# Volume per atom, density and formation energy for crystals that contain germanium

For 10 crystals that contain germanium we calculated the volume per atom, density and formation energy with SevenNet-0 in SevenNet 0.13.0. The values are set out in the following table. The mean atomic mass is derived from the formula, not from the calculations.

| crystal | structure | mean atomic mass (u) | volume per atom (Å³) | density (g/cm³) | formation energy (eV/atom) |
|---|---|---|---|---|---|
| GeO2 | P6_222 | 34.88 | 16.8 | 3.454 | −1.61 |
| TiGe2SnO8 | Cmmm | 36.65 | 10.7 | 5.703 | −1.98 |
| Ge2N2O | Cc | 37.85 | 13.7 | 4.575 | −0.56 |
| SiGeSn2O8 | Cmmm | 38.84 | 10.7 | 6.036 | −1.84 |
| Mg2Ge | P6_3/mmc | 40.41 | 19.7 | 3.409 | −0.16 |
| Ca3GeO | Imma | 41.77 | 21.4 | 3.244 | −1.60 |
| SiGe2PbO8 | P3m1 | 42.38 | 23.0 | 3.066 | −1.56 |
| Si3Ge2 | Cm | 45.90 | 21.6 | 3.530 | −0.01 |
| GeSn3O8 | P-4m2 | 46.40 | 13.4 | 5.742 | −1.59 |
| Si3Ge2Sn2C3 | R3m | 50.30 | 16.5 | 5.061 | 0.30 |

For the 4 entries that contain tin, the mean volume per atom is 12.8 Å³. The remaining entries have a mean of 19.4 Å³. On the whole, crystals with a higher density have a smaller volume per atom. Compare Si3Ge2 with Mg2Ge: density 3.530 g/cm³ against 3.409 g/cm³, volume per atom 21.6 Å³ against 19.7 Å³. Here the higher density comes with a larger volume per atom, contrary to the tendency. Although Si3Ge2 has more volume per atom than Mg2Ge, it is denser. The reason is its higher mean atomic mass, 45.90 u compared with 40.41 u.